# The change in volume per atom and distance to the site's neighbours of point defects in crystals that contain nitrogen

Calculations with PET-OMat-S in UPET 0.3.1 supplied the change in volume per atom and distance to the site's neighbours for the 19 point defects in crystals that contain nitrogen listed here.

| crystal | crystal structure | defect | change in volume (%) | mean distance to neighbours (Å) |
|---|---|---|---|---|
| HfTiN2 | P4/mmm | 12.5% As | 9.831 | 2.45 |
| Zr3HfN4 | Pmmm | 16.7% Bi | 4.753 | 2.43 |
| Y3Sc4N7 | R3m | Pb-doped, cell of 42 atoms | 1.366 | 2.42 |
| HfTaCN | Cm | Zr-doped, cell of 24 atoms | 0.290 | 2.30 |
| InN | rock salt | 12.5% V | -3.097 | 2.25 |
| GaAlN2 | P3m1 | S-doped, −2% biaxial strain in the (0001) plane, cell of 36 atoms | 1.822 | 2.22 |
| TiNbN2 | Pmm2 | 6.25% C | 0.437 | 2.22 |
| ScGa2N3 | P6_3mc | 25% Cd | 6.067 | 2.21 |
| HfTiN | Cmmm | Nb-doped, cell of 24 atoms | -0.670 | 2.21 |
| AlIn3N4 | P3m1 | 25% C | 1.592 | 2.21 |
| B5As2N3 | R3m | 16.7% Sn | 1.401 | 2.14 |
| TiCrN2 | P4/mmm | 25% Fe | 0.063 | 2.13 |
| InAlN2 | R3m | 25% C | 3.473 | 2.10 |
| GaN | rock salt | 6.25% Co | -1.057 | 2.07 |
| CaLi4N2 | I4_1/amd | 6.25% Mg | 2.306 | 1.94 |
| Si2Ge3SnN8 | Pm | O-doped, cell of 28 atoms | 0.939 | 1.93 |
| Si3Ge3N8 | P-6 | 4.17% O | 0.181 | 1.93 |
| Si2N2O | Cmc2_1 | 12.5% Ga | 2.940 | 1.88 |
| Si5GeN8 | I-4 | O-doped, cell of 28 atoms | -0.126 | 1.85 |

Of all the entries, HfTiN2 with 12.5% As shows the largest change in volume per atom and InN with 12.5% V the smallest: 9.831 % against -3.097 %. Within this set, distance to the site's neighbours and change in volume per atom vary without an evident link. Similar distances to the site's neighbours of 2.22 Å and 2.21 Å conceal a clear difference in change in volume per atom between TiNbN2 with 6.25% C and ScGa2N3 with 25% Cd: 0.437 % compared with 6.067 %.